### Results for point defects in crystals that contain oxygen: change in volume per atom and density of states near the Fermi level

Using CP2K 2026.2 at the PBEsol level, I obtained the change in volume per atom and density of states near the Fermi level of 10 point defects in crystals that contain oxygen, as listed below.

```
crystal    crystal structure                      defect  change in volume (%)  DOS within 0.4 eV of the Fermi level (states/eV per atom)
ReMoO6                  P4mm                     16.7% F                  2.38                                                       0.28
IrRu3O8                 P2/m                     12.5% N                  0.21                                                       0.60
LiTiO2                  R-3m                      25% Bi                 14.94                                                       0.48
SrRuO3                  Imma                    16.7% Cl                 12.25                                                       0.56
Sr2TiNbO6             P4/mmm                    8.33% As                  8.11                                                       0.16
KLaTa2O6               Fm-3m                     16.7% F                  2.77                                                       0.33
ZrTiNO                   R3m                    14.3% Nb                  0.67                                                       0.38
RuO2                P4_2/mnm   F-doped, cell of 24 atoms                  0.94                                                       0.66
TiNbO4                  Pmma  Ru-doped, cell of 24 atoms                 −3.50                                                       0.26
ReO3               ReO3 type                      25% Ta                  2.74                                                       0.18
```

The change in volume per atom ranges from −3.50 % for Ru-doped TiNbO4 up to 14.94 % for LiTiO2 with 25% Bi. The change in volume per atom and the density of states near the Fermi level do not appear to be related in any clear way here.